# A table of crystals of space group P1 and their formation energy, bulk modulus and Young's modulus

For a first look at crystals of space group P1, the table shows the formation energy, bulk modulus and Young's modulus of 17 of them, as calculated with PET-OMAD-S in UPET 0.3.1.

| crystal | formation energy (eV/atom) | bulk modulus (GPa) | Young's modulus (GPa) |
|---|---|---|---|
| Si8Ge2SnC | 0.159 | 88 | 123.81 |
| Al2Ga3InP6 | -0.415 | 77 | 101.80 |
| GePbBi2Te5 | -0.171 | 29 | 40.05 |
| Na6AsPSe4S4 | -0.769 | 24 | 24.26 |
| Al3In3AsP5 | -0.360 | 71 | 87.28 |
| ZnCdHg10Te12 | -0.129 | 31 | 34.69 |
| Zn2SnPbSb2As2 | 0.019 | 48 | 50.60 |
| Al3Ga2InAs4P2 | -0.366 | 68 | 90.59 |
| Ga4In2Sb3AsP2 | -0.188 | 55 | 73.82 |
| ZnHg2SeS2 | -0.375 | 60 | 52.40 |
| SiGeSnPb2C3 | 0.845 | 96 | 139.72 |
| YSc2Al2InN6 | -1.351 | 146 | 139.91 |
| AlGa2In3Sb6 | -0.088 | 45 | 54.71 |
| Cs8Mg4Sb3AsI4 | -0.854 | 12 | 11.32 |
| Si4SnC | 0.191 | 99 | 135.09 |
| HfTa2Nb2C5 | -0.757 | 278 | 390.63 |
| Nb8As7P | -0.784 | 158 | 199.57 |

The Young's modulus runs from 11.32 GPa for Cs8Mg4Sb3AsI4 up to 390.63 GPa for HfTa2Nb2C5. Crystals with a higher Young's modulus mostly have a higher bulk modulus as well. The trend is not followed by GePbBi2Te5 and ZnCdHg10Te12. The Young's modulus of GePbBi2Te5 is higher (40.05 GPa, against 34.69 GPa for ZnCdHg10Te12), while the bulk modulus of GePbBi2Te5, at 29 GPa, is lower than the 31 GPa of ZnCdHg10Te12. If you take only the 4 crystals that contain carbon, their Young's modulus averages 197.31 GPa, compared with 73.92 GPa for the rest.